Results of a calculation of formation energy and density for crystals that contain gallium

Collected here are the formation energy and density of 14 crystals that contain gallium. None of the values is taken from experiment, since each was obtained in a PBEsol calculation with VASP 6.6.1.

\begin{tabular}{lrrr}
\hline
crystal & structure & formation energy (eV/atom) & density (g/cm³) \\
\hline
Ga5AsP4 & R3m & -0.38 & 4.42 \\
Al2GaBiAs2 & I-4m2 & -0.16 & 5.22 \\
GaCuTeS & Aem2 & -0.34 & 5.43 \\
GaSbPN & P3m1 & -0.01 & 5.68 \\
Ga3TlS4 & I422 & -0.54 & 5.23 \\
Ga2Cd4AgIr & R3m & 0.01 & 9.50 \\
Al3GaB2Sb6 & P31m & 0.17 & 4.99 \\
GaB2PN2 & Cm & -0.40 & 3.19 \\
Ba2Ga2HgO6 & R-3m & -1.77 & 6.32 \\
Al3Ga & Cmmm & 0.01 & 3.82 \\
LuMgGa3In3 & P-4m2 & -0.21 & 7.55 \\
LuGaO3 & R-3c & -2.70 & 9.04 \\
ScAl2GaIn2N6 & Cm & -0.85 & 5.22 \\
AlGa2BP4 & Cm & -0.31 & 3.51 \\
\hline
\end{tabular}

Sorting the crystals by formation energy does not bring their density into any recognizable order.